# Elastic constant C11, elastic constant C33, mean nearest-neighbour distance and Debye temperature in crystals of space group R3m that contain tellurium

I ran PET-OMAD-S calculations in UPET 0.3.1 on 8 crystals of space group R3m that contain tellurium to get their elastic constant C11, elastic constant C33, mean nearest-neighbour distance and Debye temperature. The table gives the results.

```
crystal      C11 (GPa)  C33 (GPa)  mean nearest-neighbour distance (Å)  elastic Debye temperature (K)
PdPtTe2            104         78                                2.622                          139.4
ZnHgTeSe            67         88                                2.591                          166.2
Mg2Zn2Te3Se         69         74                                2.616                          198.7
GaHgSbTe            68         84                                2.676                          172.9
Zn2TeS             100        108                                2.399                          258.1
ZnHgTeS             85         92                                2.448                          187.9
Zn2TeSe             94        100                                2.489                          237.9
Mg4Te2SeS           62         71                                2.595                          218.0
```

As a rule, a higher elastic constant C33 goes with a smaller mean nearest-neighbour distance in this table. An exception I find is GaHgSbTe, whose elastic constant C33 (84 GPa) is higher than that of Mg4Te2SeS (71 GPa) while its mean nearest-neighbour distance (2.676 Å) is larger than that of Mg4Te2SeS (2.595 Å).

The 5 crystals that contain zinc have a mean elastic constant C33 of 92 GPa, the others one of 78 GPa. In this set the elastic constant C33 is lowest for Mg4Te2SeS (71 GPa) and highest for Zn2TeS (108 GPa).